**Table of elastic constant C13, elastic constant C12 and volume per atom for crystals of three elements**

Calculations with CHGNet 0.3.0 in the chgnet package yield the elastic constant C13, elastic constant C12 and volume per atom of the 7 crystals of three elements in the table.

| crystal | structure | C13 (GPa) | C12 (GPa) | volume per atom (Å³) |
|---|---|---|---|---|
| LiTiO2 | P4/mmm | 112.86 | 119.3 | 8.82 |
| Mn3Co2O5 | R-3m | 93.07 | 99.8 | 10.72 |
| NiBiO3 | R3m | 45.66 | 62.2 | 12.26 |
| TiTaO4 | I-4m2 | 92.77 | 121.1 | 12.53 |
| Fe3SbO7 | R3m | 77.89 | 76.6 | 13.39 |
| MgBe2P2 | P-3m1 | -7.28 | -11.1 | 14.40 |
| Mg2Cd3S5 | I-4m2 | 47.33 | 42.7 | 24.98 |

Of the crystals listed, Mg2Cd3S5 has the largest volume per atom, at 24.98 Å³, and LiTiO2 the smallest volume per atom, at 8.82 Å³. As a tendency, crystals whose elastic constant C13 is higher have a smaller volume per atom. An exception is Fe3SbO7: its elastic constant C13 is higher than that of NiBiO3 (77.89 GPa against 45.66 GPa), yet its volume per atom is larger (13.39 Å³ against 12.26 Å³).